For 8 films that contain platinum, the surface energy and mean nearest-neighbour distance were calculated with PBEsol. The program used was VASP. The table below shows the results.

| crystal | crystal structure | film | surface energy (J/m²) | mean nearest-neighbour distance (Å) |
|---|---|---|---|---|
| NiPtGe2(010) | P2_1/m | 3.6 Å | 1.19 | 2.412 |
| PtIrSiGe(100) | Pmn2_1 | 3.6 Å | 1.38 | 2.377 |
| Pt2Ge(10-10) | P-62m | 11.7 Å | 1.58 | 2.476 |
| Al3NiPtRh(110) | P4mm | 8.3 Å | 1.66 | 2.492 |
| PtSi(001) | Pnma | 8.9 Å | 1.74 | 2.399 |
| Al2NiPt(100) | P2_1 | 9.5 Å | 1.79 | 2.454 |
| AgPt(11-20) | R-3m | 6.9 Å | 1.81 | 2.682 |
| PtRu3(111) | Cu3Au type | 6.6 Å | 2.52 | 2.595 |

As a rule of thumb for this table, the higher the surface energy, the larger the mean nearest-neighbour distance. Not every pair of crystals follows it. Compare PtSi(001) and Pt2Ge(10-10). PtSi(001) has the higher surface energy, 1.74 J/m² against 1.58 J/m². Its mean nearest-neighbour distance, however, is smaller: 2.399 Å against 2.476 Å. The largest mean nearest-neighbour distance in the table belongs to AgPt(11-20) (2.682 Å), and the smallest to PtIrSiGe(100) (2.377 Å).